## Computed formation energy and mean nearest-neighbour distance for crystals that contain nitrogen

Below are 15 crystals that contain nitrogen. The columns give their formation energy and mean nearest-neighbour distance. These values come from optB88-vdW calculations in CP2K.

```
crystal      structure  formation energy (eV/atom)  mean nearest-neighbour distance (Å)
ZnSnN2             R3m                       0.082                               2.0694
In2AsN           P-4m2                       0.062                               2.3703
ZrSiGe3SnN8         Pm                      −0.394                               1.8560
SrCaN             P2/c                      −0.832                               2.4682
TaNbCN           P-6m2                      −0.879                               2.2373
Zr3NbWMoN6          Cm                      −1.175                               2.2158
Mg3ZnSi4N8          P1                      −1.257                               1.8333
HfSi2N4         P2_1/m                      −1.313                               1.7839
BaCSNCl         P2_1/m                      −1.337                               2.0093
HfVN2            P-6m2                      −1.486                               2.1482
ZrHfN2           P-6m2                      −2.052                               2.2726
Lu2YN3            Immm                      −2.098                               2.3775
YSc2N3            Immm                      −2.146                               2.2732
Hf2BrN2Cl         Pmm2                      −2.154                               2.2983
ScN          rock salt                      −2.276                               2.2517
```

The mean nearest-neighbour distance ranges from 1.7839 Å to 2.4682 Å. The low end is HfSi2N4. The high end is SrCaN. There is no clear trend of the mean nearest-neighbour distance with the formation energy in this table.